# Computed band gaps for crystals of space group Imma that contain oxygen

Below are band gaps of 17 crystals of space group Imma that contain oxygen. The values come from PBE calculations run in GPAW 26.7.0. Unlike the other columns, mean atomic mass is fixed by the formula.

```json
[
  {"crystal": "SnPbO2", "mean atomic mass (u)": 89, "band gap (eV)": 0.939},
  {"crystal": "Ba2ZrHfSO5", "mean atomic mass (u)": 66, "band gap (eV)": 2.484},
  {"crystal": "GeSnBi2O7", "mean atomic mass (u)": 66, "band gap (eV)": 2.565},
  {"crystal": "Cd2SnO4", "mean atomic mass (u)": 58, "band gap (eV)": 0.258},
  {"crystal": "BaZrO3", "mean atomic mass (u)": 55, "band gap (eV)": 3.138},
  {"crystal": "SrRuO3", "mean atomic mass (u)": 47, "band gap (eV)": 0.000},
  {"crystal": "SrZrO3", "mean atomic mass (u)": 45, "band gap (eV)": 3.563},
  {"crystal": "CuAgO4", "mean atomic mass (u)": 39, "band gap (eV)": 0.000},
  {"crystal": "MgZnSnO4", "mean atomic mass (u)": 39, "band gap (eV)": 0.884},
  {"crystal": "AlInO3", "mean atomic mass (u)": 38, "band gap (eV)": 1.731},
  {"crystal": "NiCu2O4", "mean atomic mass (u)": 36, "band gap (eV)": 0.000},
  {"crystal": "Mn2ZnO4", "mean atomic mass (u)": 34, "band gap (eV)": 0.000},
  {"crystal": "CrFeCoO4", "mean atomic mass (u)": 33, "band gap (eV)": 0.000},
  {"crystal": "MgAlInO4", "mean atomic mass (u)": 33, "band gap (eV)": 2.583},
  {"crystal": "NaMnFeO4", "mean atomic mass (u)": 28, "band gap (eV)": 0.000},
  {"crystal": "CaTiO3", "mean atomic mass (u)": 27, "band gap (eV)": 2.214},
  {"crystal": "Mg2TiO4", "mean atomic mass (u)": 23, "band gap (eV)": 2.666}
]
```

The table gives no clear connection between mean atomic mass and band gap. For the 3 crystals that contain zirconium, the mean band gap comes to 3.062 eV. The other crystals give 0.989 eV.

Calculations of this kind leave open whether each crystal can be made. Some of them exist only on paper.